## Calculated density of states near the Fermi level and net spin moment per atom of films with (001) faces

For 17 films with (001) faces, the density of states near the Fermi level and net spin moment per atom given below were obtained from r2SCAN calculations carried out in the unnamed code. All values refer to crystal structures that had been relaxed with PBEsol in an earlier step.

```
crystal         crystal structure                     film  DOS within 0.2 eV of the Fermi level (states/eV per atom)  net moment per atom (μB)
MnFeCo4(001)                    –   8 Å, Mn at the surface                                                       0.78                     2.240
Mn2PtIr(001)                 C2/m                    4.3 Å                                                       0.84                     2.123
Co4Ru(001)                   C2/m                   10.5 Å                                                       0.91                     1.633
MnCo3Ru2(001)                   –  12 Å, Mn at the surface                                                       1.03                     1.446
Fe2Si(001)                 I4/mmm                   17.6 Å                                                       0.71                     1.269
MnSe2(001)                   Pa-3                    8.7 Å                                                       0.49                     0.910
Ni4Pt3Ru2(001)                  –  12 Å, Ru at the surface                                                       1.11                     0.801
CoRh2Ru(001)                    –   8 Å, Ru at the surface                                                       1.32                     0.782
FeMoSi2(001)                 P2_1                    9.4 Å                                                       0.56                     0.626
Al2Co3Ag(001)                   –  12 Å, Ag at the surface                                                       0.70                     0.602
AlCo(001)                    C2/m                    7.8 Å                                                       0.49                     0.551
CrCoSi2(001)                 P2_1                    9.0 Å                                                       0.45                     0.492
Fe2MoB4(001)                 Immm                   18.7 Å                                                       0.38                     0.376
CoS2(001)                    Pa-3                    8.1 Å                                                       0.27                     0.333
CrB(001)                     Cmcm                   11.6 Å                                                       0.59                     0.232
HfVSe4(001)                P2_1/c                   11.9 Å                                                       0.38                     0.169
Sr2VO4(001)                I4/mmm                   18.8 Å                                                       0.32                     0.142
```

A higher density of states near the Fermi level is, for most entries, accompanied by a larger net spin moment per atom. Compared with MnFeCo4(001), CoRh2Ru(001) combines a higher density of states near the Fermi level (1.32 states/eV per atom versus 0.78 states/eV per atom) with a smaller net spin moment per atom (0.782 μB versus 2.240 μB), contrary to the tendency stated above.